Density, mean nearest-neighbour distance and band gap of crystals that contain scandium

The table below lists the density, mean nearest-neighbour distance and band gap of 10 crystals that contain scandium, calculated with r2SCAN in GPAW.

```
crystal	structure	density (g/cm³)	mean nearest-neighbour distance (Å)	band gap (eV)
ScTlSe2	I4/mcm	5.875	2.810	1.589
MgSc	CsCl type	2.463	3.119	0.000
Sc2BC2	I4/mmm	3.495	1.778	0.000
ScGa5N6	P3m1	5.452	1.979	2.477
ScAgSn	half-Heusler	6.627	2.806	0.000
LuScO3	P3m1	7.477	2.152	4.066
ScAl3N4	P3m1	3.318	1.915	3.443
ScAlAu	P6_3mc	8.063	2.696	0.000
ScZrBC2	Cmcm	4.789	1.795	0.000
Rb3ScCl6	Fm-3m	2.533	2.822	4.615
```

The density ranges from 2.463 g/cm³ for MgSc to 8.063 g/cm³ for ScAlAu. Within this table there is no discernible connection between the density and the mean nearest-neighbour distance.